**Films with (110) faces that contain silicon: electron affinity and band gap**

For 6 films with (110) faces that contain silicon, I ran LDA calculations in SIESTA and collected the electron affinity and band gap in the table below. Before these calculations, the structures had been relaxed with PBE.

```
crystal	crystal structure	film	electron affinity (eV)	band gap (eV)
HfSiO4(110)	I4_1/amd	7.0 Å	4.1	3.99
Sc2Si2O7(110)	C2/m	10.2 Å	3.5	3.93
MgSiN2(110)	I-42d	9.8 Å	2.8	2.62
SiC(110)	zinc blende	9.3 Å, H-capped	3.2	1.98
SiGe2Sn(110)	I-42d	6.3 Å, H-capped	3.6	1.19
Si(110)	Ia-3	7.1 Å, H-capped	3.7	1.11
```

The band gap does not follow the electron affinity in any clear way across these crystals. The extremes of the electron affinity are HfSiO4(110) at 4.1 eV and MgSiN2(110) at 2.8 eV.